Volume per atom and density of states near the Fermi level of crystals that contain aluminium

With the unnamed code, the volume per atom and density of states near the Fermi level were computed at the HSEsol level for 17 crystals that contain aluminium, which are collected in the following table. The mean atomic mass is not a calculated result but follows directly from the chemical formula.

| crystal | volume per atom (Å³) | mean atomic mass (u) | DOS within 0.2 eV of the Fermi level (states/eV per atom) |
|---|---|---|---|
| V2AlN (P6_3/mmc) | 11.1 | 35.72 | 0.417 |
| Cr2AlN (P6_3/mmc) | 11.5 | 36.25 | 0.321 |
| AlNi (CsCl type) | 11.5 | 42.84 | 0.295 |
| V2Al (I4/mmm) | 13.6 | 42.96 | 0.484 |
| Cr2Al (I4/mmm) | 11.9 | 43.66 | 0.457 |
| Al3CoNiCu (Amm2) | 12.1 | 43.69 | 0.310 |
| Al3NiCuRu (P4mm) | 12.5 | 50.71 | 0.268 |
| Al2Ni5Cu (I4/mmm) | 10.8 | 51.37 | 0.445 |
| Zr2AlSi2 (Immm) | 16.8 | 53.12 | 0.351 |
| Nb2AlN (P6_3/mmc) | 13.5 | 56.70 | 0.197 |
| AlRu (CsCl type) | 12.9 | 64.03 | 0.611 |
| Al3Mo4 (P6/mmm) | 14.4 | 66.39 | 0.466 |
| Al3Pt (Cu3Au type) | 14.7 | 69.01 | 0.360 |
| Zr3Al3PdRh2 (P-62m) | 16.9 | 74.10 | 0.393 |
| Zr3Al3Ag2Pd (P-62m) | 17.9 | 75.20 | 0.330 |
| Lu2AlSi2 (Immm) | 18.7 | 86.62 | 0.329 |
| Zr3Al3PdIr2 (P-62m) | 17.0 | 93.94 | 0.373 |

The density of states near the Fermi level and the mean atomic mass appear to be unrelated for the crystals listed here. Of all entries, AlRu has the highest density of states near the Fermi level, at 0.611 states/eV per atom, and Nb2AlN the lowest, at 0.197 states/eV per atom.